**Calculated maximum gap near the Fermi level and change in volume per atom for point defects in crystals that contain silicon**

Below, maximum gap near the Fermi level and change in volume per atom for 17 point defects in crystals that contain silicon. All of it was calculated in GPAW 26.7.0 at the PBE level.

| crystal | crystal structure | defect | max. gap near the Fermi level (eV) | change in volume (%) |
|---|---|---|---|---|
| Si13Ge3 | Cm | In-doped, cell of 32 atoms | 0.211 | 1.82 |
| SiO2 | rutile | 6.25% N | 3.790 | 0.79 |
| Si2Ge3SnN8 | Pm | Bi-doped, cell of 28 atoms | 0.751 | 3.59 |
| Si4Ge | Cm | 25% Ga | 0.348 | 0.37 |
| Si2GeC3 | P3m1 | 6.25% Al | 1.943 | 0.69 |
| Si5Ge3C2 | C2 | Bi-doped, cell of 30 atoms | 0.376 | 2.82 |
| Si7Ge8Sn | Cm | Sb-doped, cell of 32 atoms | 0.252 | 2.37 |
| Si2GeN4 | Pm | O-doped, cell of 28 atoms | 2.860 | 1.53 |
| Si7Ge | Pm | As-doped, cell of 32 atoms | 0.288 | −0.01 |
| Si7SnC8 | Cm | 7.14% Bi | 1.271 | 4.23 |
| SiGe | zinc blende | 3.7% As | 0.382 | 0.21 |
| TiSiO4 | I-4 | Ag-doped, cell of 24 atoms | 2.404 | −5.78 |
| Si3N4 | P31c | Ce-doped, cell of 28 atoms | 1.748 | 6.25 |
| ZrSiC2 | P6_3mc | La-doped, cell of 32 atoms | 0.205 | 2.20 |
| Si4SnC5 | P3m1 | Bi-doped, cell of 40 atoms | 0.256 | 1.27 |
| SiSnC2 | P-4m2 | 25% N | 0.750 | −0.65 |
| SiC | I-4m2 | 3.7% B, +1% biaxial strain in the (001) plane | 1.094 | −0.84 |

The largest change in volume per atom belongs to Ce-doped Si3N4, at 6.25 %, and the smallest change in volume per atom to Ag-doped TiSiO4, at −5.78 %. Sorting by maximum gap near the Fermi level does not put the change in volume per atom in any recognisable order. Averaged over the 3 crystals that contain nitrogen, the change in volume per atom is 3.79 %, against 0.68 % for the rest.